**Crystals of space group Imm2 that contain selenium: volume per atom and maximum zone-centre phonon frequency without LO shift**

For 10 crystals of space group Imm2 that contain selenium, the volume per atom and maximum zone-centre phonon frequency without LO shift were calculated in LAMMPS 22 Jul 2025 at the Stillinger-Weber level and are listed in the table.

| crystal | volume per atom (Å³) | max. phonon at Γ, no LO shift (cm⁻¹) |
|---|---|---|
| Cd2Hg3Te3Se2 | 31.35 | 230 |
| ZnHg2Te2Se | 29.83 | 292 |
| Cd4HgSe5 | 27.77 | 256 |
| Cd5TeSe2S2 | 27.64 | 361 |
| Hg5TeSeS3 | 27.22 | 343 |
| Zn5Te4Se | 27.20 | 307 |
| ZnHg4Se3S2 | 25.75 | 408 |
| Hg5SeS4 | 25.68 | 346 |
| Zn4HgTeSe4 | 24.96 | 325 |
| Zn2HgSeS2 | 22.51 | 447 |

The highest maximum zone-centre phonon frequency without LO shift in the table belongs to Zn2HgSeS2 (447 cm⁻¹), the lowest to Cd2Hg3Te3Se2 (230 cm⁻¹). The maximum zone-centre phonon frequency without LO shift and the volume per atom tend to move in opposite directions: where the maximum zone-centre phonon frequency without LO shift is higher, the volume per atom is usually smaller. Cd5TeSe2S2 and Zn4HgTeSe4 break the pattern. Cd5TeSe2S2 has the higher maximum zone-centre phonon frequency without LO shift, 361 cm⁻¹ to 325 cm⁻¹, but its volume per atom is larger, 27.64 Å³ to 24.96 Å³.